## Density of states near the Fermi level and degree of spin polarisation near the Fermi level of crystals of space group P4/mmm that contain oxygen

The density of states near the Fermi level and degree of spin polarisation near the Fermi level listed here for 6 crystals of space group P4/mmm that contain oxygen are calculated values (WC, Quantum ESPRESSO 7.5). All crystal structures had been relaxed with PBE before these calculations.

```
crystal	DOS within 0.2 eV of the Fermi level (states/eV per atom)	degree of spin polarisation (%)
SrRuSO2	0.69	18.5
Ca2NbFeO6	0.28	38.4
La2AlCoO6	0.35	73.1
Ba2TaFeO6	0.22	59.2
La2AlRuO6	0.31	21.8
RuPbSO2	0.70	12.7
```

- The density of states near the Fermi level is highest for RuPbSO2 (0.70 states/eV per atom) and lowest for Ba2TaFeO6 (0.22 states/eV per atom).
- On the whole, the density of states near the Fermi level is lower for crystals whose degree of spin polarisation near the Fermi level is higher.
- The tendency fails for La2AlCoO6 compared with Ca2NbFeO6. Its degree of spin polarisation near the Fermi level is higher (73.1 % against 38.4 %), but its density of states near the Fermi level is higher (0.35 states/eV per atom against 0.28 states/eV per atom).
- If the table is split, the 3 crystals that contain ruthenium come to a mean density of states near the Fermi level of 0.57 states/eV per atom, the rest to 0.28 states/eV per atom.